Computed mean nearest-neighbour distance and work function of selected films that contain iron

The table lists the mean nearest-neighbour distance and work function of 10 films that contain iron, calculated with LDA in VASP 6.6.1.

| crystal | crystal structure | film | mean nearest-neighbour distance (Å) | work function (eV) |
|---|---|---|---|---|
| FeNi3(111) | Cu3Au type | 8.0 Å | 2.387 | 5.5 |
| FeCoNi(100) | C2/m | 17.8 Å | 2.390 | 5.4 |
| Li3AlFeCoO6(010) | – | 8 Å, Fe at the surface | 1.885 | 4.6 |
| TiFeCoRe(110) | P4mm | 6.2 Å | 2.379 | 4.9 |
| Fe2B(101) | I4/mcm | 6.3 Å | 2.039 | 4.8 |
| Fe2CoNi2Rh(100) | – | 12 Å, Rh at the surface | 2.401 | 5.4 |
| Mn2Fe3(100) | – | 10 Å, Mn at the surface | 2.301 | 4.7 |
| Fe2Ni5(111) | – | 14 Å, Fe at the surface | 2.419 | 5.7 |
| FeCoNiPt(110) | P4mm | 3.7 Å | 2.339 | 5.4 |
| Fe2CoNiB2(110) | Fmm2 | 7.0 Å | 2.012 | 5.0 |

With 2.419 Å, Fe2Ni5(111) shows the largest mean nearest-neighbour distance of the crystals listed, whereas Li3AlFeCoO6(010) shows the smallest mean nearest-neighbour distance, 1.885 Å. Crystals with a larger mean nearest-neighbour distance tend to have a larger work function. The tendency does not hold for Fe2CoNi2Rh(100) relative to FeNi3(111): with 2.401 Å against 2.387 Å, Fe2CoNi2Rh(100) has the larger mean nearest-neighbour distance, but its work function of 5.4 eV is smaller than that of FeNi3(111), 5.5 eV.